For 8 crystals that contain germanium I calculated the minimum optical phonon frequency, volume per atom, maximum zone-centre phonon frequency without LO shift and formation energy with PET-OMat-S, using UPET 0.3.1, and the following table sets out the results.

| crystal | structure | min. optical phonon at Γ (cm⁻¹) | volume per atom (Å³) | max. phonon at Γ, no LO shift (cm⁻¹) | formation energy (eV/atom) |
|---|---|---|---|---|---|
| Ge3Se2S | Immm | -126.4 | 21.89 | 171 | -0.196 |
| Ta3SiGe4 | P-43m | -61.1 | 24.57 | 306 | 0.863 |
| Co3Ni5Si3Ge | Pm | 112.4 | 11.06 | 387 | -0.436 |
| Zr3Co3SiGe2 | P-6 | 63.8 | 15.34 | 396 | -0.702 |
| Si3Ge | P3m1 | 92.2 | 21.15 | 483 | 0.024 |
| Ge5Sn2C | P3m1 | 37.6 | 23.91 | 509 | 0.459 |
| ZrSi5Ge3C3 | Pm | -47.2 | 15.69 | 812 | 0.220 |
| Nb3Si5Ge4C4 | Pm | -26.6 | 14.23 | 878 | 0.168 |

I find the largest volume per atom for Ta3SiGe4, at 24.57 Å³, and the smallest for Co3Ni5Si3Ge, at 11.06 Å³. Where the formation energy is higher, the volume per atom is mostly larger as well. Compare ZrSi5Ge3C3 and Ge3Se2S. The formation energy is 0.220 eV/atom for ZrSi5Ge3C3 and -0.196 eV/atom for Ge3Se2S, the volume per atom 15.69 Å³ and 21.89 Å³. Here the crystal with the higher formation energy has the smaller volume per atom, contrary to the trend. Keep in mind how I read this table: any negative phonon frequency is an imaginary one, so the structure it belongs to is not stable in this form.